The table below lists the longitudinal speed of sound, bulk modulus and shear modulus of 16 crystals of space group Pm, all calculated with PBEsol in the unnamed code.

| crystal | longitudinal speed of sound (km/s) | bulk modulus (GPa) | shear modulus (GPa) |
|---|---|---|---|
| InCuSeS | 4.3 | 69.31 | 24 |
| Si7Ge | 7.9 | 90.71 | 59 |
| SbAs3 | 3.8 | 51.50 | 30 |
| AlIn3N4 | 6.1 | 148.98 | 65 |
| TaNbMo2As8 | 5.6 | 148.29 | 92 |
| Si5SnN8 | 8.8 | 182.79 | 88 |
| Al3GaP4 | 7.3 | 86.41 | 46 |
| Al3InSb3As | 4.5 | 53.74 | 28 |
| GdY3Sc4O12 | 7.3 | 175.99 | 86 |
| Si7Sn | 7.0 | 83.43 | 50 |
| Li2YSbTe3Se | 3.4 | 35.16 | 20 |
| Si7Pb | 6.0 | 78.95 | 43 |
| Mg2Cd2TeS3 | 4.3 | 51.87 | 15 |
| ZrHfTi2Si4 | 6.8 | 155.36 | 103 |
| Ga3AlN4 | 7.9 | 192.05 | 110 |
| GaIn2B5N8 | 7.5 | 196.25 | 74 |

The table showed a tendency for the bulk modulus to be higher in crystals whose longitudinal speed of sound was higher. Against this tendency, the bulk modulus of Si7Ge (90.71 GPa) was lower than that of GdY3Sc4O12 (175.99 GPa), even though Si7Ge had the higher longitudinal speed of sound (7.9 km/s against 7.3 km/s). The longitudinal speed of sound ranged from 3.4 km/s for Li2YSbTe3Se up to 8.8 km/s for Si5SnN8.